### Calculated volume per atom and density for crystals of the CsCl type that contain iron

For 11 crystals of the CsCl type that contain iron, the volume per atom and density given here come from MACE-MPA-0 calculations run in MACE. The mean atomic mass needs no calculation of the crystal and is derived from the formula alone.

| crystal | volume per atom (Å³) | mean atomic mass (u) | density (g/cm³) |
|---|---|---|---|
| MnFe | 11.1 | 55.39 | 8.29 |
| FeCo | 11.7 | 57.39 | 8.17 |
| AlFe | 11.7 | 41.41 | 5.89 |
| FeNi | 11.7 | 57.27 | 8.10 |
| VFe | 11.9 | 53.39 | 7.48 |
| TiFe | 12.9 | 51.86 | 6.67 |
| FeW | 13.4 | 119.84 | 14.89 |
| FeMo | 13.4 | 75.90 | 9.39 |
| FeRh | 13.7 | 79.38 | 9.60 |
| FePd | 14.4 | 81.13 | 9.39 |
| FePt | 14.5 | 125.46 | 14.38 |

As a rule, though not strictly, volumes per atom and mean atomic masses rise together in this table. The tendency does not hold for TiFe and FeCo. With a larger volume per atom (12.9 Å³ against 11.7 Å³), TiFe still has a lower mean atomic mass (51.86 u against 57.39 u). The same deviation occurs for AlFe and MnFe. With a volume per atom of 11.7 Å³ against 11.1 Å³, AlFe has the larger volume per atom, while its mean atomic mass (41.41 u) is lower than that of MnFe (55.39 u).